Here are Poisson's ratio and maximum zone-centre phonon frequency without LO shift for 9 crystals that contain aluminium. None of these are measured. They were calculated with r2SCAN in the unnamed code.

```
crystal	structure	Poisson's ratio	max. phonon at Γ, no LO shift (cm⁻¹)
TaAlPt2	P4/mmm	0.38	310.60
LaSc2AlO6	R3	0.31	694.07
LuSc2AlO6	R3	0.30	661.81
Al3BiO6	R3	0.28	754.86
Al3PN2	P3m1	0.27	732.41
NbAlC2	P-6m2	0.26	597.83
GaAlN2	Pmn2_1	0.25	733.56
AlGaSbP	Pmm2	0.25	396.55
LuAl2	cubic Laves	0.18	431.29
```

Sorting by maximum zone-centre phonon frequency without LO shift gives no clear order in Poisson's ratio. The two look unrelated in this set. These results say nothing about whether each crystal can be made. Some of them exist only on paper.